Calculations with r2SCAN in VASP provide the band gaps on the k-point mesh of the 9 crystals of four elements gathered in the table below. It should be said that the structures were not relaxed in these calculations but had been relaxed beforehand with PBE+U. Zero stands for any gap under 0.1 eV. Of the quantities in the table, only the mean atomic mass is not a calculated result, being given by the formula of each crystal.

```
crystal             mean atomic mass (u)  gap on the k-point mesh (eV)
CsKNiF4 (P4/mmm)                    43.8                          2.84
Cs2Cr2Bi2O7 (C2/m)                  69.2                          0.68
CsHfCoO4 (Imm2)                     62.0                          0.69
RbK2Co2O4 (F222)                    38.4                          0.26
Ba2ErNi4O8 (Cmmm)                   53.6                          0.00
RbK2CrF7 (P4/mbm)                   31.7                          0.41
Li2Ni3ReO8 (R-3m)                   36.0                          0.00
Li2Co3SbO8 (R-3m)                   31.5                          1.63
Ba2NdFe3O7 (Fmmm)                   53.7                          0.11
```

RbK2CrF7, with a mean atomic mass of 31.7 u, and Li2Co3SbO8, with 31.5 u, are hardly to be told apart by this measure, but their band gaps on the k-point mesh, 0.41 eV and 1.63 eV, are clearly different. In this table the band gap on the k-point mesh does not follow the mean atomic mass in any evident manner. A mean band gap on the k-point mesh of 1.40 eV is found for the 3 crystals that contain caesium, and of 0.40 eV for the rest.